## Crystals of space group R-3m: Fermi velocity and density of states near the Fermi level

For 16 crystals of space group R-3m I ran TPSS calculations in VASP. The table gives the resulting Fermi velocity and density of states near the Fermi level. The structures were relaxed beforehand with r2SCAN. Unlike the other columns, the mean atomic mass needs no calculation. The formula gives it.

\begin{tabular}{lrrr}
\hline
crystal & mean Fermi velocity (×10⁵ m/s) & DOS within 0.2 eV of the Fermi level (states/eV per atom) & mean atomic mass (u) \\
\hline
CuBiTe2 & 5.957 & 0.3 & 131.93 \\
Cd2SbBr & 7.119 & 0.3 & 106.62 \\
PtSnO2 & 4.366 & 0.4 & 86.45 \\
Zn2SbBr & 7.966 & 0.3 & 83.11 \\
Cu2SbBr & 7.036 & 0.3 & 82.19 \\
PtGeO2 & 3.985 & 0.5 & 74.93 \\
HfVSi2 & 2.718 & 0.8 & 71.40 \\
HfTiSi2 & 3.995 & 0.2 & 70.63 \\
HfVN2 & 4.305 & 0.5 & 64.36 \\
NaWO2 & 7.052 & 0.2 & 59.71 \\
NaMoO2 & 6.251 & 0.3 & 37.73 \\
Ti2SiN & 4.083 & 0.7 & 34.46 \\
TiVN2 & 4.665 & 0.5 & 31.71 \\
TiVC2 & 4.134 & 0.4 & 30.71 \\
Ti2CN & 6.010 & 0.3 & 30.44 \\
LiNiO2 & 1.722 & 0.6 & 24.41 \\
\hline
\end{tabular}

Of all entries, Zn2SbBr has the highest Fermi velocity (7.966 ×10⁵ m/s) and LiNiO2 the lowest (1.722 ×10⁵ m/s). Crystals with a higher Fermi velocity mostly have a lower density of states near the Fermi level. TiVN2 and HfTiSi2 go against this. TiVN2 has the higher Fermi velocity (4.665 ×10⁵ m/s against 3.995 ×10⁵ m/s), yet its density of states near the Fermi level is higher: 0.5 states/eV per atom against 0.2 states/eV per atom. PtGeO2 and HfTiSi2 have nearly the same Fermi velocity, 3.985 ×10⁵ m/s and 3.995 ×10⁵ m/s, but clearly different densities of states near the Fermi level: 0.5 states/eV per atom and 0.2 states/eV per atom.